**Calculated surface energy, mean nearest-neighbour distance, work function and density of states near the Fermi level of films that contain antimony**

Listed here are 15 films that contain antimony with their surface energy, mean nearest-neighbour distance, work function and density of states near the Fermi level, all calculated at the PBEsol level using the unnamed code.

```
crystal            crystal structure    film  surface energy (J/m²)  mean nearest-neighbour distance (Å)  work function (eV)  DOS within 0.2 eV of the Fermi level (states/eV per atom)
Rb2SbCl6(111)                  Fm-3m  17.5 Å                   0.06                                 2.73                 5.3                                                        0.4
InBiSbAs(11-20)                  R3m   4.1 Å                   0.30                                 2.75                 4.2                                                        0.4
AuSn2Sb2(010)                   Aea2   6.6 Å                   0.38                                 2.74                 4.3                                                        0.6
SnSb(100)                      I-4m2  14.9 Å                   0.39                                 3.03                 4.2                                                        0.5
AuSnSb(001)                    P2_13  10.0 Å                   0.51                                 2.69                 4.3                                                        0.3
InAu3BiSb(010)                P2_1/m   4.1 Å                   0.51                                 2.73                 4.4                                                        0.4
BaZnPdSb2(110)                P4/nmm   9.5 Å                   0.71                                 2.82                 3.6                                                        0.4
SrCu2Sb2(110)                 P4/nmm   9.0 Å                   0.71                                 2.70                 4.1                                                        0.4
CaSb2(100)                      Cmcm   9.1 Å                   0.76                                 2.99                 3.7                                                        0.5
Ni2SbAs(11-20)                 P-6m2   5.6 Å                   1.20                                 2.39                 4.7                                                        0.7
Ti2CoCuSb2(11-20)                R3m   6.3 Å                   1.25                                 2.48                 4.4                                                        0.8
TiCrSb2(10-10)                 P-3m1   7.0 Å                   1.26                                 2.70                 4.8                                                        0.7
YScSb(100)                    P4/nmm   4.3 Å                   1.29                                 2.99                 3.3                                                        1.7
Zr6ZnSb2(10-10)                P-62m  13.2 Å                   1.77                                 2.82                 3.8                                                        1.0
Ti5AlSb2(101)                 I4/mcm  11.5 Å                   1.78                                 2.70                 3.9                                                        1.2
```

YScSb(100) has the highest density of states near the Fermi level in the table (1.7 states/eV per atom), and AuSnSb(001) the lowest density of states near the Fermi level (0.3 states/eV per atom). The density of states near the Fermi level generally follows the surface energy: where one is higher, the other is usually higher. The tendency does not hold for BaZnPdSb2(110) against AuSn2Sb2(010): the surface energy is higher for BaZnPdSb2(110) (0.71 J/m² against 0.38 J/m²), whereas its density of states near the Fermi level is lower (0.4 states/eV per atom against 0.6 states/eV per atom).